**Calculated effective electron mass, band gap and effective hole mass for crystals of space group R-3c that contain oxygen**

Using CP2K with PBE, the effective electron mass, band gap and effective hole mass were calculated for 11 crystals of space group R-3c that contain oxygen, and the results are collected in the table below. A separate method, PBEsol, was used to relax the crystal structures before these calculations were made. The mean atomic mass in the table is not a result of the calculations. It follows directly from the formula of each crystal. It is common for PBE to give band gaps that are smaller than those found in measurements.

| crystal | electron mass (mₑ) | mean atomic mass (u) | band gap (eV) | hole mass (mₑ) |
|---|---|---|---|---|
| AlBO3 | 0.93 | 17 | 5.89 | 1.284 |
| YAlO3 | 1.05 | 33 | 5.14 | 0.935 |
| MgCO3 | 1.19 | 17 | 5.03 | 3.334 |
| ZnCO3 | 0.69 | 25 | 3.69 | 1.675 |
| CdCO3 | 0.59 | 34 | 2.90 | 1.658 |
| LiNbO3 | 0.57 | 30 | 2.55 | 1.830 |
| Cs6BrCl3O | 0.39 | 91 | 2.27 | 5.270 |
| AlInO3 | 0.28 | 38 | 2.17 | 1.867 |
| TaAgO3 | 0.48 | 67 | 1.92 | 1.935 |
| TiHgO3 | 0.43 | 59 | 1.47 | 3.744 |
| TaCuO3 | 0.58 | 58 | 0.72 | 3.132 |

- The effective hole mass ranges from 0.935 mₑ for YAlO3 up to 5.270 mₑ for Cs6BrCl3O.
- Crystals with a larger effective hole mass mostly have a smaller band gap, although this is a tendency and not a strict rule.
- MgCO3 departs from this tendency: its effective hole mass is larger than that of LiNbO3 (3.334 mₑ against 1.830 mₑ), yet its band gap is larger (5.03 eV against 2.55 eV).
- Another case that does not fit is the comparison of Cs6BrCl3O with TaCuO3. Here Cs6BrCl3O reaches a larger effective hole mass of 5.270 mₑ, compared with 3.132 mₑ for TaCuO3, and yet its band gap of 2.27 eV is larger than the 0.72 eV of TaCuO3.
- Taking only the 3 crystals that contain aluminium, the mean effective hole mass comes out as 1.362 mₑ, compared with 2.822 mₑ for the remaining ones.